Fermi velocity and density of states near the Fermi level were calculated for 7 crystals with the zinc-blende structure with r2SCAN in VASP and are collected below. Input structures: relaxed with PBEsol. Note on mean atomic mass: derived from the formula only.

\begin{tabular}{lrrr}
\hline
crystal & mean atomic mass (u) & mean Fermi velocity (×10⁵ m/s) & DOS within 0.2 eV of the Fermi level (states/eV per atom) \\
\hline
IrSi & 110.2 & 8.8 & 0.35 \\
NiAs & 66.8 & 7.0 & 0.75 \\
NiGe & 65.7 & 8.2 & 0.50 \\
NbP & 61.9 & 3.3 & 0.99 \\
MoN & 55.0 & 4.0 & 1.01 \\
MnSi & 41.5 & 5.8 & 0.47 \\
FeN & 34.9 & 4.1 & 0.54 \\
\hline
\end{tabular}

Crystals with a higher Fermi velocity mostly have a lower density of states near the Fermi level. Exception: NiAs has the higher Fermi velocity (7.0 ×10⁵ m/s vs 5.8 ×10⁵ m/s for MnSi), but its density of states near the Fermi level is higher (0.75 states/eV per atom vs 0.47 states/eV per atom). Of all entries, IrSi has the highest Fermi velocity and NbP the lowest (8.8 ×10⁵ m/s and 3.3 ×10⁵ m/s).